### Calculated volume per atom, minimum optical phonon frequency, longitudinal speed of sound and maximum zone-centre phonon frequency without LO shift of crystals of space group Cmmm that contain silicon

For 10 crystals of space group Cmmm that contain silicon, the table gives the volume per atom, minimum optical phonon frequency, longitudinal speed of sound and maximum zone-centre phonon frequency without LO shift as calculated with PET-OMAD-S in UPET.

| crystal | volume per atom (Å³) | min. optical phonon at Γ (cm⁻¹) | longitudinal speed of sound (km/s) | max. phonon at Γ, no LO shift (cm⁻¹) |
|---|---|---|---|---|
| TiSi3O8 | 8.5 | 150.57 | 10.812 | 887.4 |
| WSi3O8 | 8.8 | 185.60 | 8.837 | 874.4 |
| Si3SnO8 | 8.9 | 170.48 | 9.549 | 888.0 |
| Si2SnPbO8 | 10.4 | 84.84 | 7.256 | 791.3 |
| VWSi4 | 13.0 | 192.44 | 7.339 | 422.3 |
| WMoSi2Ge2 | 14.1 | 166.30 | 6.441 | 375.1 |
| HfV2Si3 | 14.1 | 31.06 | 5.578 | 402.7 |
| WSiGe | 14.1 | 136.31 | 6.037 | 383.9 |
| Ti4Al3Si | 15.3 | 127.89 | 7.058 | 337.5 |
| BaHfInSi2 | 23.4 | 27.22 | 3.555 | 426.8 |

The volume per atom tends to fall as the longitudinal speed of sound rises. Compare Ti4Al3Si with HfV2Si3: the longitudinal speed of sound is 7.058 km/s and 5.578 km/s, so Ti4Al3Si has the higher longitudinal speed of sound. The volume per atom of Ti4Al3Si (15.3 Å³) is nevertheless larger than that of HfV2Si3 (14.1 Å³). The highest longitudinal speed of sound belongs to TiSi3O8 (10.812 km/s), the lowest longitudinal speed of sound to BaHfInSi2 (3.555 km/s). Mean longitudinal speed of sound: 9.114 km/s for the 4 crystals that contain oxygen, 6.001 km/s for the rest. The calculations leave open whether each of these crystals can be made. Some have so far only been described on paper.